Computed electron affinity, band gap and ionisation energy for films with (110) faces

Each row is one of 8 films with (110) faces, with its electron affinity, band gap and ionisation energy as calculated with HSEsol in VASP 6.6.1. Just so it's clear where the structures come from, they had been relaxed with LDA beforehand, not with the method used for these values.

| crystal | crystal structure | film | electron affinity (eV) | band gap (eV) | ionisation energy (eV) |
|---|---|---|---|---|---|
| ZnSnSb2(110) | I-42d | 4.4 Å | 4.2 | 1.0 | 5.2 |
| SiO2(110) | C222_1 | 12.9 Å | 4.0 | 4.0 | 8.0 |
| InSb(110) | zinc blende | 18.2 Å | 3.8 | 1.1 | 4.9 |
| SnS2(110) | I-42d | 5.7 Å | 3.8 | 2.8 | 6.5 |
| ScAlN2(110) | – | 8 Å, Sc at the surface | 1.7 | 2.5 | 4.2 |
| LuScAl2N4(110) | – | 8 Å, Lu at the surface | 1.5 | 1.6 | 3.1 |
| YScAl2N4(110) | – | 8 Å, Y at the surface | 1.5 | 0.9 | 2.4 |
| RbKCl2(110) | P4/mmm | 6.3 Å | 1.0 | 6.0 | 7.0 |

As a rough rule in this table, a larger band gap goes along with a higher ionisation energy, with some exceptions. Not every pair fits. With 2.5 eV, ScAlN2(110) has a larger band gap than ZnSnSb2(110) (1.0 eV), and still its ionisation energy of 4.2 eV is lower than that of ZnSnSb2(110), 5.2 eV. Nothing in the table has a band gap above that of RbKCl2(110), 6.0 eV, or below that of YScAl2N4(110), 0.9 eV.